Crystals that contain sodium: density, longitudinal speed of sound, transverse speed of sound and Young's modulus

Calculation setup: MACE-MPA-0+D3(BJ), code MACE. The table gives density, longitudinal speed of sound, transverse speed of sound and Young's modulus for 9 crystals that contain sodium.

```json
[
  {"crystal": "KNaNbBiO6", "structure": "F-43m", "density (g/cm³)": 5.5, "longitudinal speed of sound (km/s)": 6.6, "transverse speed of sound (km/s)": 3.734, "Young's modulus (GPa)": 194.3},
  {"crystal": "Na4Zn2GeSnO8", "structure": "P-1", "density (g/cm³)": 5.1, "longitudinal speed of sound (km/s)": 6.2, "transverse speed of sound (km/s)": 3.530, "Young's modulus (GPa)": 159.3},
  {"crystal": "Na2ZnSnO4", "structure": "P-1", "density (g/cm³)": 5.3, "longitudinal speed of sound (km/s)": 5.9, "transverse speed of sound (km/s)": 3.371, "Young's modulus (GPa)": 150.3},
  {"crystal": "BaNa2MgN2O8", "structure": "P-3", "density (g/cm³)": 3.7, "longitudinal speed of sound (km/s)": 5.6, "transverse speed of sound (km/s)": 3.101, "Young's modulus (GPa)": 89.6},
  {"crystal": "KNa5Sb2O8", "structure": "P2", "density (g/cm³)": 4.2, "longitudinal speed of sound (km/s)": 5.4, "transverse speed of sound (km/s)": 3.024, "Young's modulus (GPa)": 98.3},
  {"crystal": "NaLiS2", "structure": "P3m1", "density (g/cm³)": 2.1, "longitudinal speed of sound (km/s)": 4.9, "transverse speed of sound (km/s)": 2.484, "Young's modulus (GPa)": 34.6},
  {"crystal": "NaLiS2", "structure": "P-6m2", "density (g/cm³)": 2.1, "longitudinal speed of sound (km/s)": 4.8, "transverse speed of sound (km/s)": 2.332, "Young's modulus (GPa)": 31.0},
  {"crystal": "Na3AsS4", "structure": "I-43m", "density (g/cm³)": 2.7, "longitudinal speed of sound (km/s)": 4.2, "transverse speed of sound (km/s)": 2.086, "Young's modulus (GPa)": 31.6},
  {"crystal": "Na3SbS4", "structure": "I-43m", "density (g/cm³)": 3.0, "longitudinal speed of sound (km/s)": 3.7, "transverse speed of sound (km/s)": 1.731, "Young's modulus (GPa)": 24.3}
]
```

In most cases, the crystal with the higher density also has the higher Young's modulus. The tendency breaks for Na3SbS4 and NaLiS2 (P3m1). Although the density of Na3SbS4 (3.0 g/cm³) is higher than that of NaLiS2 (P3m1) (2.1 g/cm³), the Young's modulus of Na3SbS4 (24.3 GPa) is lower than that of NaLiS2 (P3m1) (34.6 GPa). 4 of the crystals contain sulfur. Their mean density is 2.5 g/cm³, compared with 4.8 g/cm³ for the rest.